Crystals of space group P6_3/mmc: mean nearest-neighbour distance, maximum zone-centre phonon frequency without LO shift and minimum optical phonon frequency

Each row is one of 11 crystals of space group P6_3/mmc. The columns give mean nearest-neighbour distance, maximum zone-centre phonon frequency without LO shift and minimum optical phonon frequency. Every value was calculated with r2SCAN, using the unnamed plane-wave code.

```
crystal  mean nearest-neighbour distance (Å)  max. phonon at Γ, no LO shift (cm⁻¹)  min. optical phonon at Γ (cm⁻¹)
Nb2AlC                                 2.355                                634.15                             85.0
Ti3Al                                  2.817                                318.31                            156.0
GaAgO2                                 2.020                                699.31                             33.1
C                                      1.537                               1327.92                            541.2
LiTaO2                                 2.114                                694.03                             54.5
Zr2HfC                                 2.543                                534.16                             47.4
KTaO2                                  2.267                                653.24                             54.3
NiMoP2                                 2.335                                394.11                            119.7
Sc2Si                                  2.801                                327.26                            145.8
GaCuO2                                 1.884                                767.07                             52.9
SiGe3C2                                2.232                                401.16                            −99.8
```

Ti3Al has the largest mean nearest-neighbour distance in the table: 2.817 Å. C has the smallest: 1.537 Å. Sorting by mean nearest-neighbour distance roughly reverses the order by maximum zone-centre phonon frequency without LO shift. The crystals with a larger mean nearest-neighbour distance mostly show a lower maximum zone-centre phonon frequency without LO shift. Nb2AlC and SiGe3C2 form an exception. Nb2AlC has a larger mean nearest-neighbour distance (2.355 Å against 2.232 Å). Its maximum zone-centre phonon frequency without LO shift is higher all the same (634.15 cm⁻¹ against 401.16 cm⁻¹).

The table lists imaginary frequencies as negative values. Any imaginary frequency means this form of the structure is not stable.